### Formation energy, mean nearest-neighbour distance, band gap and density: results for crystals that contain aluminium

Below are 13 crystals that contain aluminium with their formation energy, mean nearest-neighbour distance, band gap and density. We computed them with PBE, using the unnamed plane-wave code.

| crystal | formation energy (eV/atom) | mean nearest-neighbour distance (Å) | band gap (eV) | density (g/cm³) |
|---|---|---|---|---|
| Al2Ga2SiGeO10 (P1) | -2.322 | 1.765 | 3.3 | 3.9 |
| GaAlN2 (P-4m2) | -0.893 | 1.923 | 2.6 | 4.6 |
| YAl3Ga2N6 (Cm) | -0.966 | 1.945 | 2.3 | 4.5 |
| YAl2GaN4 (I4/mmm) | -0.738 | 2.044 | 1.5 | 5.2 |
| Y2Al3In3N8 (Cmm2) | -0.720 | 2.052 | 1.1 | 5.2 |
| Al2CuAgSe4 (I-4) | -0.615 | 2.458 | 0.8 | 4.7 |
| Y2Sc3Al2InN8 (Pmm2) | -1.218 | 2.201 | 0.7 | 5.2 |
| AlGaIn2P4 (P3m1) | -0.348 | 2.449 | 0.7 | 4.0 |
| AlGa2In3N6 (Cm) | -0.256 | 2.001 | 0.6 | 6.1 |
| AlNi (C2/m) | -0.580 | 2.420 | 0.0 | 5.5 |
| Zr2NbAl3N6 (P3m1) | -1.193 | 2.121 | 0.0 | 6.0 |
| Al4GeC2 (R3m) | 0.120 | 2.137 | 0.0 | 3.3 |
| VAl3 (I4/mmm) | -0.291 | 2.664 | 0.0 | 3.7 |

The density is highest for AlGa2In3N6, with 6.1 g/cm³, and lowest for Al4GeC2, with 3.3 g/cm³. Knowing the density of a crystal here does not tell much about its band gap.